Density of states near the Fermi level and mean nearest-neighbour distance across films with (11-20) faces that contain copper

Here are 12 films with (11-20) faces that contain copper. We calculated their density of states near the Fermi level and mean nearest-neighbour distance with PBEsol, using VASP.

| crystal | crystal structure | film | DOS within 0.2 eV of the Fermi level (states/eV per atom) | mean nearest-neighbour distance (Å) |
|---|---|---|---|---|
| Cu2SeBr(11-20) | R3m | 5.8 Å | 1.01 | 2.3323 |
| NiCu(11-20) | R-3m | 8.6 Å | 1.10 | 2.4078 |
| CoCuPt(11-20) | P3m1 | 4.0 Å | 1.31 | 2.4153 |
| Al2NiCuPt(11-20) | P3m1 | 8.1 Å | 0.53 | 2.4300 |
| ZnCu6(11-20) | R-3m | 3.8 Å | 0.35 | 2.4324 |
| Al4CuRu(11-20) | R-3m | 8.1 Å | 0.48 | 2.4542 |
| AlCu(11-20) | WC type | 8.3 Å | 0.36 | 2.4746 |
| Al5In2Cu7(11-20) | – | 10 Å, In at the surface | 0.39 | 2.5063 |
| ZnCuTe2(11-20) | P3m1 | 6.2 Å | 0.75 | 2.5181 |
| SrGaCu2(11-20) | R-3m | 8.5 Å | 0.68 | 2.5690 |
| CuBi(11-20) | NiAs type | 8.7 Å | 0.35 | 2.6210 |
| SrMgCuSb2(11-20) | P3m1 | 6.7 Å | 0.25 | 2.7346 |

- Which crystal has the largest mean nearest-neighbour distance? That's SrMgCuSb2(11-20), at 2.7346 Å. The smallest belongs to Cu2SeBr(11-20), at 2.3323 Å.
- The density of states near the Fermi level and the mean nearest-neighbour distance mostly pull in opposite directions. The crystals with the higher density of states near the Fermi level tend to have the smaller mean nearest-neighbour distance.
- The trend isn't perfect. Compare SrGaCu2(11-20) with ZnCu6(11-20). Density of states near the Fermi level: 0.68 states/eV per atom and 0.35 states/eV per atom. Mean nearest-neighbour distance: 2.5690 Å and 2.4324 Å. So SrGaCu2(11-20) has the higher density of states near the Fermi level, but its mean nearest-neighbour distance is larger.
- Same thing with ZnCuTe2(11-20) and Al4CuRu(11-20). Look at density of states near the Fermi level first. ZnCuTe2(11-20) is at 0.75 states/eV per atom and Al4CuRu(11-20) is at 0.48 states/eV per atom, so ZnCuTe2(11-20) has the higher density of states near the Fermi level. Now mean nearest-neighbour distance. ZnCuTe2(11-20) is at 2.5181 Å and Al4CuRu(11-20) is at 2.4542 Å. So the mean nearest-neighbour distance of ZnCuTe2(11-20) is larger.